# The effective electron mass, minimum direct gap and effective hole mass of crystals of four elements from calculation

Every value in the table below is a calculated one: VASP was used with RPBE to obtain the effective electron mass, minimum direct gap and effective hole mass of 17 crystals of four elements. The structures themselves come from an earlier relaxation with PBEsol, not from the method used for the properties. Calculations of this kind do not tell us whether all of these crystals can actually be made, and some of them exist only on paper.

| crystal | structure | electron mass (mₑ) | minimum direct gap (eV) | hole mass (mₑ) |
|---|---|---|---|---|
| CsRbPb2I6 | P4/mmm | 0.16 | 1.34 | 0.127 |
| ZnCdSn2O6 | R3 | 0.19 | 1.53 | 2.625 |
| Y6ScGaN8 | C2/m | 0.21 | 0.68 | 0.424 |
| Al6Sb3AsP2 | Pmm2 | 0.28 | 0.94 | 0.254 |
| YSc2Al2N5 | R-3m | 0.31 | 1.45 | 0.446 |
| YSc2Ga2N5 | R-3m | 0.41 | 1.63 | 0.641 |
| Mg2SiGeO6 | Cc | 0.46 | 3.94 | 3.889 |
| Ba10P5Br4Cl | R-3m | 0.47 | 1.27 | 1.840 |
| BaSrAs4O12 | P2/m | 0.48 | 3.65 | 2.474 |
| Ca6SeSO4 | P-3m1 | 0.49 | 1.97 | 0.582 |
| BaSrP4O12 | P2/m | 0.55 | 5.58 | 2.872 |
| LaScHf2O7 | C2 | 0.56 | 4.67 | 1.671 |
| CsTiCuN2 | P-4m2 | 0.58 | 1.10 | 1.367 |
| YSc2In2N5 | R-3m | 0.59 | 1.88 | 0.429 |
| KTiCuN2 | P-4m2 | 0.91 | 1.38 | 1.615 |
| NaTiCuN2 | P-4m2 | 0.93 | 1.47 | 1.583 |
| Ba3CaNb2O9 | P6_3/mmc | 1.04 | 3.28 | 2.671 |

As a rule, though not without exceptions, the crystals whose effective hole mass is larger also have a larger minimum direct gap. One exception is worth pointing out: Ba10P5Br4Cl has a larger effective hole mass than YSc2In2N5 (1.840 mₑ against 0.429 mₑ), but its minimum direct gap is smaller, 1.27 eV compared with 1.88 eV.

The mean minimum direct gap is 3.52 eV for the 7 crystals that contain oxygen and 1.31 eV for all other crystals in the table. In the series YSc2Al2N5 1.45 eV, YSc2Ga2N5 1.63 eV, YSc2In2N5 1.88 eV, only one element changes, moving down its group of the periodic table, and the minimum direct gap increases each time.